Calculated defect formation energy and maximum shift of a host atom of point defects in crystals that contain aluminium

The table lists 8 point defects in crystals that contain aluminium together with their defect formation energy and maximum shift of a host atom. All values were calculated with MACE-MPA-0 in MACE.

```
crystal     crystal structure                                               defect  defect formation energy (eV)  max. shift of a host atom (Å)
Al4AsP3                    Pm     Al-on-P antisite (site 1 of 3), cell of 32 atoms                          3.04                          0.190
ZnAl4CdO8               F-43m  O vacancy (next to 3 Al and 1 Zn), cell of 27 atoms                          6.50                          0.576
MnAl2Mo3                 P4mm                         Mn vacancy, cell of 23 atoms                          2.04                          0.059
Al2SbAs                   R3m                  Al-on-Sb antisite, cell of 28 atoms                          1.65                          0.107
Al2AsP                   P3m1                         As vacancy, cell of 35 atoms                          3.22                          0.588
BaAl4PbTe8               P422           Al vacancy (site 1 of 2), cell of 27 atoms                          2.81                          0.419
Al2Ni                   P-3m1                     H interstitial, cell of 28 atoms                          0.35                          0.080
Sc3AlN4                  C2/m           Sc vacancy (site 1 of 2), cell of 31 atoms                          7.34                          0.197
```

There is a general trend between the maximum shift of a host atom and the defect formation energy. It is not strict, but a larger maximum shift of a host atom mostly means a higher defect formation energy. An exception to the trend: the As vacancy in Al2AsP has a larger maximum shift of a host atom than the Sc vacancy in Sc3AlN4 (0.588 Å against 0.197 Å), but a lower defect formation energy (3.22 eV against 7.34 eV). For the As vacancy in Al2AsP the maximum shift of a host atom is 0.588 Å, the largest value in the table. For the Mn vacancy in MnAl2Mo3 it is 0.059 Å, the smallest value.